A table of computed density of states near the Fermi level, formation energy and density for crystals of space group Pmn2_1

Using PBEsol in VASP, we computed the density of states near the Fermi level, formation energy and density of 16 crystals of space group Pmn2_1. The table summarizes these results.

```
crystal,DOS within 0.2 eV of the Fermi level (states/eV per atom),formation energy (eV/atom),density (g/cm³)
TiVNiGe,1.04,-0.37,7.15
FeBiI,0.73,0.08,9.15
TiAl2Ni,0.72,-0.44,4.78
TaNiSiGe,0.67,-0.23,9.84
CrCS,0.64,0.20,4.95
TiAl2Co,0.59,-0.41,4.91
TiNiGe2,0.42,-0.40,7.30
GaAu2Sb,0.38,-0.10,12.22
TiPdGe2,0.35,-0.45,7.95
ZnNiB,0.34,0.01,7.12
AgIrGe2,0.33,-0.06,11.22
AuRuGe2,0.33,-0.11,11.41
Pt2SiSn,0.28,-0.63,13.11
InPd2P,0.27,-0.49,9.07
ZrPdSi2,0.27,-0.74,6.84
Ga2AsN,0.05,-0.25,5.83
```

Pt2SiSn has the highest density in the table, at 13.11 g/cm³. TiAl2Ni has the lowest, at 4.78 g/cm³. No systematic dependence of the density of states near the Fermi level on the density appears in these data.

With densities of 9.15 g/cm³ and 9.07 g/cm³, FeBiI and InPd2P are almost equal in density. Their densities of states near the Fermi level, 0.73 states/eV per atom and 0.27 states/eV per atom, are well apart. Averaged over the 5 crystals that contain titanium, the density is 6.42 g/cm³. The other crystals give a mean of 9.16 g/cm³.